For 6 crystals of space group Pbcn, lattice parameter c, minimum direct gap, shear modulus and Poisson's ratio as calculated with PBEsol using the unnamed plane-wave code.

| crystal | c (Å) | minimum direct gap (eV) | shear modulus (GPa) | Poisson's ratio |
|---|---|---|---|---|
| TiO2 | 4.8790 | 2.7 | 88.0 | 0.326 |
| SnO2 | 5.2485 | 1.3 | 81.6 | 0.306 |
| ZnTe2O5 | 5.9459 | 2.3 | 31.3 | 0.300 |
| NbAlO4 | 4.7622 | 2.9 | 116.3 | 0.293 |
| GeO2 | 4.7906 | 1.9 | 133.3 | 0.266 |
| SiO2 | 4.4959 | 5.6 | 220.5 | 0.212 |

TiO2 tops the table in Poisson's ratio with 0.326, and SiO2 comes last with 0.212. Where shear modulus is higher, Poisson's ratio is mostly lower.

TiO2 and ZnTe2O5 go against this. TiO2 has the higher shear modulus (88.0 GPa against 31.3 GPa) but a higher Poisson's ratio (0.326 against 0.300). In SiO2 0.212, GeO2 0.266, SnO2 0.306, one element moves down its group and Poisson's ratio rises at each step.